# The minimum direct gap and effective hole mass of crystals of space group Cm

This section treats 8 crystals of space group Cm. The table gives their minimum direct gap and effective hole mass, each computed with optB88-vdW in VASP 6.6.1. All structures enter these calculations after a prior relaxation with PBE+D3(BJ).

```
crystal    minimum direct gap (eV)  hole mass (mₑ)
Mo2TeS3                        1.3            0.94
W2MoSe3S3                      1.5            0.77
AlCuI3Br                       0.9            0.87
ZrHfSeS3                       0.6            0.55
WMo2Se3S3                      1.4            0.77
AlInS3                         1.8            0.77
ScCuI3Br                       0.5            0.75
Mo3Se5S                        1.3            0.86
```

Mo2TeS3 shows the largest effective hole mass in the table (0.94 mₑ), while ZrHfSeS3 shows the smallest (0.55 mₑ). In this table the effective hole mass and the minimum direct gap show no clear relation. Averaged over the 4 crystals that contain molybdenum, the effective hole mass is 0.83 mₑ. For the rest of the table it is 0.73 mₑ.